In this table you will find 9 crystals of space group I4/mmm. I computed their minimum direct gaps with HSE06, running VASP 6.6.1. I should add that the structures themselves were relaxed earlier with PBE, not with the method used for these values. Unlike the other values, the mean atomic mass follows from the chemical formula and not from the calculations.

| crystal | minimum direct gap (eV) | mean atomic mass (u) |
|---|---|---|
| Cs2CdF4 | 6.7 | 65 |
| Cs2CdCl4 | 4.9 | 74 |
| K3Cd2Cl7 | 4.3 | 49 |
| La2MgO4 | 4.0 | 52 |
| K2HgO2 | 3.5 | 62 |
| La2TeO2 | 3.1 | 87 |
| RbAgSe | 2.7 | 91 |
| Pb5Te4S | 0.9 | 158 |
| SnPb4Se5 | 0.5 | 134 |

If we sort the table by minimum direct gap, SnPb4Se5 comes at one end with 0.5 eV and Cs2CdF4 at the other with 6.7 eV. On the whole, crystals with a larger minimum direct gap have a lower mean atomic mass, though the rule is not strict. I would point to Cs2CdF4 and K3Cd2Cl7 as a case that goes against this. Although Cs2CdF4 has the larger minimum direct gap (6.7 eV, compared with 4.3 eV), its mean atomic mass (65 u) is higher than that of K3Cd2Cl7 (49 u).